## A computational survey of lattice parameter c, band gap, volume per atom and lattice parameter b in crystals of space group Pmn2_1 that contain arsenic

Calculated values of the lattice parameter c, band gap, volume per atom and lattice parameter b are presented for 6 crystals of space group Pmn2_1 that contain arsenic. The calculations were carried out with CP2K at the PBEsol level.

```
crystal  c (Å)  band gap (eV)  volume per atom (Å³)    b (Å)
Ga2AsP    6.47          0.695                  21.6   6.8038
Al2AsP    6.49          1.551                  22.0   6.8510
In2AsP    6.97          0.000                  27.2   7.3555
AlInAs2   5.91          0.445                  26.0   8.3915
In2SbAs   6.32          0.000                  32.1   9.0233
AlSbAs2   5.33          0.334                  27.7  10.3737
```

- The band gap declines consistently through Al2AsP 1.551 eV, Ga2AsP 0.695 eV, In2AsP 0.000 eV, a sequence in which only one element changes, down a single group.
- A larger band gap is, for the most part, accompanied by a smaller volume per atom.
- Al2AsP and Ga2AsP run counter to this tendency. The band gap of Al2AsP (1.551 eV) exceeds that of Ga2AsP (0.695 eV), whereas the volume per atom of Al2AsP (22.0 Å³) is larger than that of Ga2AsP (21.6 Å³).